Crystals that contain tungsten: formation energy, density of states near the Fermi level, Fermi velocity and volume per atom

The rows hold 15 crystals that contain tungsten. Their formation energy, density of states near the Fermi level, Fermi velocity and volume per atom are calculated values, obtained with LAK in VASP 6.6.1.

| crystal | formation energy (eV/atom) | DOS within 0.2 eV of the Fermi level (states/eV per atom) | mean Fermi velocity (×10⁵ m/s) | volume per atom (Å³) |
|---|---|---|---|---|
| TiWC2 (Pmm2) | -0.071 | 0.66 | 2.8 | 10.9 |
| AlWCO (P3m1) | -0.765 | 0.43 | 3.0 | 11.9 |
| NbWC2 (Pmm2) | -0.124 | 0.62 | 3.6 | 11.2 |
| VWPC (R3m) | -0.235 | 0.49 | 3.7 | 12.3 |
| AuW (CsCl type) | 1.059 | 1.18 | 3.8 | 17.0 |
| AgW (CsCl type) | 1.504 | 1.11 | 4.0 | 17.0 |
| CuW (CsCl type) | 0.725 | 0.92 | 4.1 | 14.0 |
| Al3W (I4/mmm) | -0.119 | 0.58 | 4.5 | 15.1 |
| IrW (CsCl type) | 0.450 | 1.53 | 4.8 | 15.7 |
| CoIrRuW (Pmmm) | -0.027 | 0.42 | 5.2 | 13.7 |
| TaW (P4/nmm) | -0.064 | 0.68 | 6.1 | 17.6 |
| AlWAsC (P3m1) | 0.335 | 0.56 | 6.1 | 16.4 |
| TaWCN (R3m) | -0.336 | 0.30 | 6.9 | 11.1 |
| NbWMo2 (F-43m) | -0.040 | 0.46 | 7.5 | 16.9 |
| TaW2Mo (F-43m) | -0.098 | 0.39 | 7.7 | 16.7 |

Formation energy and density of states near the Fermi level go together, as a rule. A higher formation energy mostly comes with a higher density of states near the Fermi level. One exception is CoIrRuW. Its formation energy is higher than that of NbWC2, -0.027 eV/atom against -0.124 eV/atom. Yet its density of states near the Fermi level is lower, 0.42 states/eV per atom against 0.62 states/eV per atom. Of the crystals, 6 contain carbon. Their mean formation energy is -0.199 eV/atom, against 0.377 eV/atom for the others. The highest formation energy belongs to AgW (1.504 eV/atom), and the lowest formation energy to AlWCO (-0.765 eV/atom). Going down a group gives CuW 0.725 eV/atom, AgW 1.504 eV/atom, AuW 1.059 eV/atom. The formation energy does not keep to one direction.